Listed here are the ionisation energy, electron affinity and minimum direct gap of 14 films with (110) faces that contain nitrogen. All values were obtained from r2SCAN calculations run in VASP. All structures were relaxed with PBEsol before these calculations were carried out.

\begin{tabular}{lrrrrr}
\hline
crystal & crystal structure & film & ionisation energy (eV) & electron affinity (eV) & minimum direct gap (eV) \\
\hline
ScInN2(110) & P4/mmm & 11.4 Å & 3.86 & 3.441 & 1.01 \\
AlN(110) & zinc blende & 7.7 Å & 5.71 & 2.899 & 3.24 \\
YScN2(110) & P4/mmm & 4.7 Å & 2.88 & 2.122 & 0.76 \\
Al5B2N7(110) & – & 11 Å, B at the surface & 6.71 & 4.974 & 1.94 \\
Y2Sc3N5(110) & I4/mmm & 7.0 Å & 3.31 & 2.747 & 0.56 \\
Sc2GaN3(110) & I4/mmm & 8.8 Å & 3.99 & 2.496 & 1.51 \\
Sc4AlN5(110) & I4/mmm & 8.8 Å & 3.67 & 2.895 & 0.78 \\
Al5Ga2N7(110) & – & 11 Å, Ga at the surface & 6.19 & 3.304 & 3.04 \\
ScAlN2(110) & P4/mmm & 12.9 Å & 3.75 & 2.143 & 1.61 \\
BN(110) & zinc blende & 19.1 Å & 6.94 & 3.799 & 3.67 \\
Mg2HgSi3N6(110) & – & 10 Å, Hg at the surface & 5.79 & 3.305 & 2.69 \\
AlB2N3(110) & – & 8 Å, Al at the surface & 2.82 & 2.482 & 0.33 \\
Si2N2O(110) & Cmc2\_1 & 9.4 Å & 6.96 & 2.743 & 4.42 \\
NaPN2(110) & I-42d & 7.0 Å & 5.43 & 2.106 & 3.51 \\
\hline
\end{tabular}

Where a crystal has a higher ionisation energy than another, its minimum direct gap is in most cases larger as well. An exception is found for Al5B2N7(110) and NaPN2(110): Al5B2N7(110) has the higher ionisation energy of the two (6.71 eV against 5.43 eV), yet its minimum direct gap is smaller (1.94 eV against 3.51 eV).